Table of volume per atom, minimum optical phonon frequency and formation energy for crystals that contain gallium

This table holds calculated volume per atom, minimum optical phonon frequency and formation energy for 12 crystals that contain gallium. The method was PBEsol, run in Quantum ESPRESSO.

```
crystal	volume per atom (Å³)	min. optical phonon at Γ (cm⁻¹)	formation energy (eV/atom)
Ga4SbAs2P (Pmm2)	23.345	53	-0.2610
AlGaTlP3 (P3m1)	22.339	44	-0.2104
VGaPt2 (Heusler)	14.568	50	-0.3936
YGa2N3 (P3m1)	13.414	62	-0.7556
YScGaN3 (I4mm)	12.022	-171	-1.2546
Ga2InCuO4 (P-6m2)	11.768	48	-1.4526
AlGa2N3 (P6_3mc)	11.087	79	-0.8992
GaAlN2 (P-4m2)	10.935	252	-1.0380
Al5GaN6 (P3m1)	10.628	102	-1.3489
ScGaN2 (P4/mmm)	10.427	104	-1.0503
ScAlGa2O6 (R3)	9.840	172	-2.6172
GaInB2N4 (I-4)	8.904	207	-0.5699
```

In volume per atom, Ga4SbAs2P leads the table with 23.345 Å³. GaInB2N4 comes last with 8.904 Å³. The minimum optical phonon frequency tends to fall as the volume per atom rises. It is mostly lower where the volume per atom is larger. Check Ga4SbAs2P and YScGaN3 for yourself. Ga4SbAs2P has the larger volume per atom (23.345 Å³, against 12.022 Å³ for YScGaN3), yet its minimum optical phonon frequency (53 cm⁻¹) is higher than that of YScGaN3 (-171 cm⁻¹). Averaged over the 7 crystals that contain nitrogen, the volume per atom is 11.060 Å³. Averaged over the others, it is 16.372 Å³. AlGa2N3 and GaAlN2 have nearly the same volume per atom, 11.087 Å³ and 10.935 Å³. Their minimum optical phonon frequency differs clearly, 79 cm⁻¹ against 252 cm⁻¹. Read negative phonon frequencies in the table as imaginary. Where they occur, the structure is not stable in this form.